Calculations with r2SCAN in VASP 6.6.1 gave the minimum direct gaps shown here. The set covers 9 crystals of 5 elements. Before these calculations, the geometries were relaxed with PBEsol. The mean atomic mass was not computed in these runs. It is set by the composition.

```
crystal,structure,minimum direct gap (eV),mean atomic mass (u)
Cs3RbIBrCl2,P4/mmm,4.772,95
K2Li8NbSbO10,P1,4.273,23
Cs3LiIBrCl2,P4/mmm,4.113,85
LiNbAlSbO6,Pm,3.232,34
SrZrTiSnO6,F-43m,2.853,44
HfSiGeSnO8,Imm2,2.702,44
K2Li8NbVO10,P1,2.546,20
Sc2AlGaCd2O8,Pm,2.510,39
CsRbGa2BrCl5,Imm2,2.051,61
```

The mean atomic mass gives no useful guide to the minimum direct gap for these crystals. Top of the range in minimum direct gap: Cs3RbIBrCl2, 4.772 eV. Bottom: CsRbGa2BrCl5, 2.051 eV.